For 17 crystals that contain thallium, the table gives the density and volume per atom as obtained from PBE calculations carried out with VASP 6.6.1. The column with the mean atomic mass is taken from the formula of each crystal rather than computed.

| crystal | density (g/cm³) | mean atomic mass (u) | volume per atom (Å³) |
|---|---|---|---|
| Ga4TlB5N10 (P1) | 5.8 | 33.87 | 9.7 |
| BaTlH5 (P4/mmm) | 5.9 | 49.54 | 13.8 |
| TlOs3 (Cu3Au type) | 19.8 | 193.77 | 16.3 |
| Zn2Tl2Ag (I4/mmm) | 9.1 | 129.48 | 23.7 |
| Tl2Si3 (R-3m) | 6.9 | 98.60 | 23.7 |
| TiTl2 (fluorite) | 9.7 | 152.21 | 26.2 |
| MgTl2S2 (P-3m1) | 5.8 | 99.44 | 28.6 |
| NaTlS2 (P-4m2) | 4.2 | 72.87 | 28.9 |
| TlCl (CsCl type) | 6.7 | 119.91 | 29.6 |
| Al5TlCl2 (P4mm) | 2.8 | 51.27 | 30.4 |
| Tl3Ge2H (P6/mmm) | 6.8 | 126.57 | 30.9 |
| Zn6Tl (Pm-3m) | 4.4 | 85.24 | 32.1 |
| TlBr (CsCl type) | 7.1 | 142.14 | 33.3 |
| Tl2Br (P6/mmm) | 8.1 | 162.89 | 33.5 |
| TlHgBr3 (cubic perovskite) | 6.1 | 128.94 | 35.3 |
| LaTaTl3 (R-3m) | 8.7 | 186.60 | 35.8 |
| Cs3TlN2 (P-3m1) | 3.8 | 105.19 | 46.3 |

As a rule, though not always, a crystal with a higher density also has a higher mean atomic mass. BaTlH5 and Cs3TlN2 show that the rule can fail. The density is higher for BaTlH5 (5.9 g/cm³) than for Cs3TlN2 (3.8 g/cm³), whereas the mean atomic mass is lower for BaTlH5 (49.54 u) than for Cs3TlN2 (105.19 u). For Cs3TlN2 the mean atomic mass is the larger, yet its density is the lower. This follows from the room its atoms occupy, with a volume per atom of 46.3 Å³ compared with 13.8 Å³ for BaTlH5. Dividing mass by volume, the larger volume outweighs the larger mass. The density ranges from 2.8 g/cm³ for Al5TlCl2 to 19.8 g/cm³ for TlOs3.